The table below lists the ionisation energy, layer spacing and mean nearest-neighbour distance of 8 sheets that contain indium, as I calculated them with PBE+D3(BJ) in GPAW.

```
crystal                             form  ionisation energy (eV)  layer spacing (Å)  mean nearest-neighbour distance (Å)
GaInSeS       parallel, Se over a hollow                   5.843               8.03                                2.513
InS         turned 180°, S over a hollow                   6.087               8.02                                2.530
GaIn2Se3                        2 layers                   5.584               8.23                                2.561
In2S3              turned 180°, S over S                   6.817               9.64                                2.579
InSe       turned 180°, Se over a hollow                   5.603               8.25                                2.656
InBiSe3                         2 layers                   5.632               9.37                                2.796
InTe                            2 layers                   5.058               8.72                                2.816
InSbTe2Se                       2 layers                   5.207               9.64                                2.924
```

The layer spacing tends to grow with the mean nearest-neighbour distance, with some exceptions. I note InTe and In2S3 as one departure from the rule. The mean nearest-neighbour distance of InTe (2.816 Å) is larger than that of In2S3 (2.579 Å), and still its layer spacing, 8.72 Å, is smaller than 9.64 Å.